### Computed median optical transition energy, refractive index at 589 nm and extinction coefficient at 589 nm of crystals that contain sulfur

The median optical transition energy, refractive index at 589 nm and extinction coefficient at 589 nm given here for 9 crystals that contain sulfur were obtained by calculation, using TASK as implemented in VASP. The calculations use structures that had first been relaxed with r2SCAN.

| crystal | structure | median optical transition energy (eV) | refractive index at 589 nm | extinction coefficient at 589 nm |
|---|---|---|---|---|
| LaSO | Cmce | 8.5 | 2.2 | 0.0 |
| Mg2Zn3TeS4 | R3m | 7.8 | 2.2 | 0.0 |
| Ga2S3 | Cc | 7.6 | 2.3 | 0.0 |
| ZnCu2GeS4 | I-4 | 6.1 | 3.2 | 0.5 |
| CuSiAsS | R3m | 5.1 | 3.3 | 0.4 |
| Cu2HgGeS4 | I-42m | 4.8 | 3.1 | 0.7 |
| CuSiBiS | R3m | 4.0 | 3.8 | 0.6 |
| Cu2HgGeTe2S2 | Fmm2 | 3.2 | 3.2 | 1.2 |
| TiPbS3 | cubic perovskite | 2.4 | 4.6 | 2.5 |

In most cases, a crystal whose median optical transition energy is higher has an extinction coefficient at 589 nm that is lower, although there are exceptions. ZnCu2GeS4 and CuSiAsS go against this tendency. The median optical transition energy of ZnCu2GeS4 (6.1 eV) is higher than that of CuSiAsS (5.1 eV), yet its extinction coefficient at 589 nm (0.5) is higher than the extinction coefficient at 589 nm of CuSiAsS (0.4).

The mean median optical transition energy is 4.6 eV for the 5 crystals that contain copper and 6.6 eV for all the others. Of all crystals in the table, LaSO has the highest median optical transition energy (8.5 eV) and TiPbS3 the lowest (2.4 eV).